This table lists the density of states near the Fermi level and defect formation energy of 9 copper vacancies. We calculate all values with r2SCAN in the unnamed code.

```
crystal    crystal structure                                       defect  DOS within 0.4 eV of the Fermi level (states/eV per atom)  defect formation energy (eV)
SrCu2Sb2              P4/nmm   Cu vacancy (5-fold site), cell of 29 atoms                                                       0.32                          0.25
LaCu7O12                Im-3   Cu vacancy (6-fold site), cell of 39 atoms                                                       0.41                          4.03
CuO                 P4_2/mmc                 Cu vacancy, cell of 31 atoms                                                       0.51                          0.00
Al2Cu           antifluorite                 Cu vacancy, cell of 47 atoms                                                       0.29                          1.69
Cu6SnO8                Fm-3m                 Cu vacancy, cell of 29 atoms                                                       0.42                          1.61
SrCaCu2P2              P-3m1                 Cu vacancy, cell of 23 atoms                                                       0.16                          0.61
ScInCu              P6_3/mmc                 Cu vacancy, cell of 35 atoms                                                       0.65                          1.03
Cu2Sb                 P4/nmm  Cu vacancy (12-fold site), cell of 23 atoms                                                       0.32                          0.41
Cu3SbTe4               I-42m   Cu vacancy (site 1 of 2), cell of 39 atoms                                                       0.36                          0.37
```

The table's highest defect formation energy belongs to the Cu vacancy in LaCu7O12 (4.03 eV), its lowest to the Cu vacancy in CuO (0.00 eV). The defect formation energy varies without any clear dependence on the density of states near the Fermi level. For the 3 crystals that contain oxygen, the defect formation energy averages 1.88 eV, compared with 0.73 eV for the rest. The defects are neutral, and their energies refer to atoms exchanged with the pure elements.